# Crystals of space group C222: Young's modulus, minimum optical phonon frequency and Poisson's ratio

For 13 crystals of space group C222, Young's modulus, minimum optical phonon frequency and Poisson's ratio were calculated with SevenNet-l3i5, using SevenNet. The table gives the results.

| crystal | Young's modulus (GPa) | min. optical phonon at Γ (cm⁻¹) | Poisson's ratio |
|---|---|---|---|
| HfTi3Si8 | 168.45 | 121.89 | 0.32 |
| Ta2NbSi6 | 214.78 | 107.76 | 0.30 |
| Zr3HfO8 | 109.44 | 106.17 | 0.40 |
| W2MoSi6 | 204.17 | 92.19 | 0.34 |
| Ti3NbO8 | 97.89 | 88.60 | 0.39 |
| TiCr2Ge6 | 135.90 | 88.47 | 0.31 |
| ZrHfGe2O8 | 142.77 | 75.55 | 0.36 |
| Ti3WO8 | 95.00 | 73.05 | 0.40 |
| Hf2CoNi3Si4 | 148.48 | 48.61 | 0.38 |
| Hf2TiO6 | 42.11 | 48.19 | 0.40 |
| CoNiSn8 | 35.17 | 39.54 | 0.40 |
| NiCuSn8 | 23.29 | 31.43 | 0.42 |
| GaInSb2 | 43.68 | 30.03 | 0.35 |

The Poisson's ratio ranges from 0.30 for Ta2NbSi6 to 0.42 for NiCuSn8. Poisson's ratio and Young's modulus tend to move in opposite directions. A higher Poisson's ratio usually comes with a lower Young's modulus. Against the trend, Zr3HfO8 has a higher Poisson's ratio than GaInSb2, 0.40 against 0.35, and a Young's modulus that is higher, 109.44 GPa against 43.68 GPa. The same break shows for W2MoSi6 against TiCr2Ge6. With the higher Poisson's ratio, 0.34 against 0.31, W2MoSi6 still has a Young's modulus that is higher, 204.17 GPa against 135.90 GPa. Split the table into the 4 crystals that contain silicon and the rest. The mean Poisson's ratio is 0.34 in the first group and 0.38 in the second.